PBEsol calculations in VASP gave the maximum atomic spin moment, surface energy, density of states near the Fermi level and work function listed here for 6 films with (10-10) faces that contain palladium.

```
crystal         crystal structure    film  max. spin moment of an atom (μB)  surface energy (J/m²)  DOS within 0.2 eV of the Fermi level (states/eV per atom)  work function (eV)
NiPd(10-10)                  R-3m   3.8 Å                               0.9                   2.07                                                      1.765                4.98
FePd(10-10)                  R-3m   5.4 Å                               3.0                   2.00                                                      0.937                4.59
CoPd(10-10)                  R-3m   6.1 Å                               2.0                   1.99                                                      1.213                4.95
MnPdGe(10-10)               P-62m  10.2 Å                               3.6                   1.61                                                      0.470                4.56
CoPdSn2(10-10)              P-3m1   3.4 Å                               1.0                   1.29                                                      1.203                4.40
MnPdTe2(10-10)              P-3m1  14.3 Å                               3.8                   0.55                                                      0.521                4.82
```

The highest density of states near the Fermi level belongs to NiPd(10-10) at 1.765 states/eV per atom, the lowest density of states near the Fermi level to MnPdGe(10-10) at 0.470 states/eV per atom. Where the density of states near the Fermi level is higher, the maximum atomic spin moment is usually smaller. One exception is CoPd(10-10) compared with CoPdSn2(10-10): a higher density of states near the Fermi level (1.213 states/eV per atom against 1.203 states/eV per atom), but a larger maximum atomic spin moment (2.0 μB against 1.0 μB).